Calculations with PBE+D3(BJ), run in GPAW 26.7.0, provide the formation energies of the 14 crystals of space group Cm listed below. The mean atomic mass is obtained from the formula, not from the computational results.

| crystal | mean atomic mass (u) | formation energy (eV/atom) |
|---|---|---|
| W3MoSe3S5 | 87.1 | -0.825 |
| Cd2SbPTe6 | 114.3 | -0.011 |
| NbW2Se2S4 | 83.0 | -0.910 |
| B7SbN8 | 19.3 | -0.880 |
| TaWMo2Se8 | 99.0 | -0.680 |
| TiMo3Se2S6 | 57.2 | -0.956 |
| In3Sb3Te5Se4 | 110.9 | -0.259 |
| HgPBr | 103.8 | -0.084 |
| BiSb3Se6 | 104.8 | -0.301 |
| Pt2SnSe3S3 | 93.6 | -0.426 |
| NbSn2Se2S4 | 68.5 | -0.618 |
| ZrHf3Se2S6 | 81.4 | -1.604 |
| GaIn5Se6 | 93.1 | -0.492 |
| Ti2W2SeS7 | 63.9 | -1.022 |

- The formation energy ranges from -1.604 eV/atom for ZrHf3Se2S6 to -0.011 eV/atom for Cd2SbPTe6.
- A higher formation energy is usually accompanied by a higher mean atomic mass in this table.
- Not every pair follows the trend. B7SbN8, whose formation energy is higher than that of ZrHf3Se2S6 (-0.880 eV/atom versus -1.604 eV/atom), has a mean atomic mass of 19.3 u, which is lower than the 81.4 u found for ZrHf3Se2S6.
- A mean formation energy of -0.909 eV/atom is found for the 7 entries that contain sulfur, against -0.387 eV/atom for the rest of the table.

Calculations of this kind do not show whether all of these crystals can be made, and some of them exist only on paper.